The table below lists the formation energy and volume per atom of 12 crystals that contain gallium, which I calculated with PET-OMat-S in UPET. The mean atomic mass follows from the formula alone and is not a result of the calculations.

<table>
<tr><th>crystal</th><th>formation energy (eV/atom)</th><th>volume per atom (Å³)</th><th>mean atomic mass (u)</th></tr>
<tr><td>ScGaN2 (P-3m1)</td><td>-0.981</td><td>10.7</td><td>36</td></tr>
<tr><td>Sc2GaBN4 (Pm)</td><td>-1.054</td><td>10.7</td><td>28</td></tr>
<tr><td>ScGaN2 (Pmmn)</td><td>-0.975</td><td>10.7</td><td>36</td></tr>
<tr><td>Sc2GaInN4 (Pmm2)</td><td>-0.870</td><td>11.5</td><td>41</td></tr>
<tr><td>V3Ga (Pm-3n)</td><td>-0.173</td><td>13.7</td><td>56</td></tr>
<tr><td>GaB3SbP3 (R3m)</td><td>0.032</td><td>15.4</td><td>40</td></tr>
<tr><td>Ga2Cu (antifluorite)</td><td>-0.093</td><td>16.5</td><td>68</td></tr>
<tr><td>Al2Ga2AsP3 (Pm)</td><td>-0.488</td><td>21.5</td><td>45</td></tr>
<tr><td>Al3Ga2As2P3 (Cm)</td><td>-0.486</td><td>21.9</td><td>46</td></tr>
<tr><td>Ga4SbP3 (Cm)</td><td>-0.303</td><td>22.9</td><td>62</td></tr>
<tr><td>AlGaIn2As4 (I-4)</td><td>-0.314</td><td>26.4</td><td>78</td></tr>
<tr><td>AlGa2InSb4 (Pm)</td><td>-0.120</td><td>31.7</td><td>96</td></tr>
</table>

As a rule, though with some exceptions, I find a larger volume per atom for crystals whose mean atomic mass is higher. The tendency does not hold for V3Ga and Al2Ga2AsP3. The mean atomic mass of V3Ga is higher (56 u, against 45 u for Al2Ga2AsP3). Its volume per atom is smaller (13.7 Å³, against 21.5 Å³). Separating the 4 crystals that contain aluminium from the rest gives mean volumes per atom of 25.4 Å³ and 14.0 Å³, respectively. Some of the crystals considered here exist only on paper, and these calculations do not establish whether they can be made.